In the following table I have gathered the ionisation energy, mean nearest-neighbour distance and electron affinity of 9 sheets that contain tin, which were obtained from LDA calculations carried out in VASP.

```
crystal              form  ionisation energy (eV)  mean nearest-neighbour distance (Å)  electron affinity (eV)
SnSb2Te4         2 layers                    4.80                                 3.03                     4.5
Sn3Se2S4         2 layers                    6.52                                 2.59                     5.4
CdSnSeS      single layer                    4.31                                 2.55                     4.0
PtSnSe4      single layer                    5.59                                 2.53                     4.9
HfSnS4       single layer                    6.63                                 2.52                     6.5
PtSnTeSeS2   single layer                    5.11                                 2.49                     4.8
MnSnP2Se4S2  single layer                    5.02                                 2.24                     4.6
SnO              2 layers                    4.70                                 2.21                     4.0
SnO2         single layer                    8.67                                 2.09                     5.9
```

Of all the crystals in the table, SnSb2Te4 has the largest mean nearest-neighbour distance at 3.03 Å, while SnO2 has the smallest mean nearest-neighbour distance at 2.09 Å. Knowing the ionisation energy of a crystal in this table does not give a clear indication of its mean nearest-neighbour distance.